## Results for crystals that contain indium: mean nearest-neighbour distance, maximum zone-centre phonon frequency without LO shift and formation energy

This table contains 9 crystals that contain indium together with their mean nearest-neighbour distance, maximum zone-centre phonon frequency without LO shift and formation energy. None of the values were taken from elsewhere, since I calculated all of them with PET-OMat-S in UPET 0.3.1.

\begin{tabular}{lrrr}
\hline
crystal & mean nearest-neighbour distance (Å) & max. phonon at Γ, no LO shift (cm⁻¹) & formation energy (eV/atom) \\
\hline
GaIn5Sb6 (C2/m) & 2.98 & 137 & 0.05 \\
GaIn7Sb7As (Cm) & 2.78 & 213 & -0.12 \\
AlInAu2Sb4 (P222) & 2.85 & 229 & 0.07 \\
ZnInPt (Imma) & 2.74 & 254 & -0.34 \\
Ga2In3As3P2 (R3m) & 2.53 & 316 & -0.24 \\
AlIn3P4 (Cm) & 2.48 & 383 & -0.31 \\
Ga2In2AsN3 (R3m) & 2.11 & 613 & -0.04 \\
AlIn3N4 (Cm) & 2.04 & 616 & -0.28 \\
VInC2 (P6\_3mc) & 1.96 & 872 & 0.64 \\
\hline
\end{tabular}

The mean nearest-neighbour distance and the maximum zone-centre phonon frequency without LO shift mostly move in opposite directions: when the mean nearest-neighbour distance is larger, the maximum zone-centre phonon frequency without LO shift is usually lower. I noticed at least one case that does not fit. With 2.85 Å, the mean nearest-neighbour distance of AlInAu2Sb4 is larger than the 2.78 Å of GaIn7Sb7As, but the maximum zone-centre phonon frequency without LO shift of AlInAu2Sb4 is higher, at 229 cm⁻¹ against 213 cm⁻¹.